This table holds the maximum shift of a host atom and defect formation energy that I calculated for 12 sulfur interstitials. The calculations were done with PET-OMat-S+D3(BJ) in UPET.

| crystal | crystal structure | defect | max. shift of a host atom (Å) | defect formation energy (eV) |
|---|---|---|---|---|
| WMoS4 | P-6m2 | S interstitial, −3% biaxial strain in the (0001) plane, cell of 25 atoms | 0.963 | 2.73 |
| Pt2Sn2SeS7 | P3m1 | S interstitial, cell of 37 atoms | 0.627 | 1.02 |
| Sn2SeS3 | C2/m | S interstitial, cell of 25 atoms | 1.463 | 1.25 |
| Ga3InSe3S | P3m1 | S interstitial, cell of 33 atoms | 1.108 | −0.08 |
| MgZnCd2S4 | Pm | S interstitial, −1.2% biaxial strain in the (001) plane, cell of 33 atoms | 1.137 | 0.79 |
| Zn6TeSeS4 | P3m1 | S interstitial, cell of 37 atoms | 0.942 | 1.38 |
| PtSnS4 | P2/m | S interstitial, cell of 25 atoms | 1.362 | 1.93 |
| TiS2 | Fd-3m | S interstitial, cell of 25 atoms | 1.039 | 1.20 |
| Mg3CdS4 | Pm-3m | S interstitial, cell of 33 atoms | 0.970 | 1.78 |
| Sb2TeSeS | R3m | S interstitial, cell of 36 atoms | 1.220 | 0.86 |
| WSeS | P-6m2 | S interstitial, cell of 37 atoms | 1.556 | 1.53 |
| Li2S | Immm | S interstitial, +3.6% biaxial strain in the (110) plane, cell of 25 atoms | 1.005 | 5.34 |

No clear connection between the defect formation energy and the maximum shift of a host atom shows up in these results. Of all the crystals, the S interstitial in Li2S has the highest defect formation energy, at 5.34 eV, and the S interstitial in Ga3InSe3S has the lowest, at −0.08 eV. For the 6 crystals that contain selenium, the defect formation energy averages 0.99 eV. For all other crystals in the table it averages 2.29 eV. The pure elements serve as the source and sink of exchanged atoms, and the defects are neutral.